# Band gap, shear modulus and bulk modulus of crystals that contain sulfur

Here you find 6 crystals that contain sulfur with their band gap, shear modulus and bulk modulus, all calculated with PBE+D3(BJ) using GPAW. As is usual for PBE+D3(BJ), the calculated band gaps tend to be smaller than the measured ones.

```
crystal           band gap (eV)  shear modulus (GPa)  bulk modulus (GPa)
GaS (R-3m)                 1.43                   21                35.3
GeS2 (P4_2/nmc)            1.04                   18                33.6
TaReS4 (Pm)                0.57                   45                62.8
ZrHfSeS3 (P3m1)            0.40                   28                39.4
CdS (rock salt)            0.23                   38                81.7
TiS2 (CdI2 type)           0.00                   37                47.9
```

No crystal in the table has a band gap above that of GaS (1.43 eV) or below that of TiS2 (0.00 eV). In most cases, the crystals whose band gap is larger are those whose bulk modulus is lower. Compare GaS with GeS2: with band gap values of 1.43 eV and 1.04 eV, the band gap of GaS is larger. Its bulk modulus, however, is higher, at 35.3 GPa against 33.6 GPa.